We calculated the Poisson's ratio, elastic constant C11 and elastic constant C12 of 10 crystals that contain nitrogen with PET-OMat-S as implemented in UPET, and the table that follows reports the values obtained.

| crystal | Poisson's ratio | C11 (GPa) | C12 (GPa) |
|---|---|---|---|
| ScTiN2 (P4/mmm) | 0.213 | 430.27 | 133.0 |
| Al2GaN3 (I4/mmm) | 0.223 | 533.42 | 40.0 |
| Sc5In2N7 (R-3m) | 0.225 | 370.66 | 100.2 |
| Hf5CN4 (I4/m) | 0.251 | 483.62 | 145.3 |
| Hf2CrN3 (P-3m1) | 0.257 | 460.56 | 149.2 |
| Sc4GaN5 (R-3m) | 0.269 | 388.25 | 121.2 |
| Ti4MoCN4 (R3m) | 0.274 | 470.54 | 165.9 |
| Ti4CrN3 (P6_3/mmc) | 0.300 | 342.79 | 129.4 |
| In3AsPN (P3m1) | 0.313 | 96.85 | 42.5 |
| Ti2SiN (R-3m) | 0.387 | 230.74 | 119.0 |

As a rule, though not without exceptions, the crystals with a higher elastic constant C11 are those with a lower Poisson's ratio. One pair that departs from this trend is Ti4MoCN4 and Sc5In2N7. Although the elastic constant C11 of Ti4MoCN4 is higher (470.54 GPa compared with 370.66 GPa), its Poisson's ratio of 0.274 is higher than the 0.225 found for Sc5In2N7. Splitting the table into the 3 crystals that contain scandium and the rest, we obtain mean Poisson's ratio values of 0.236 and 0.286, respectively.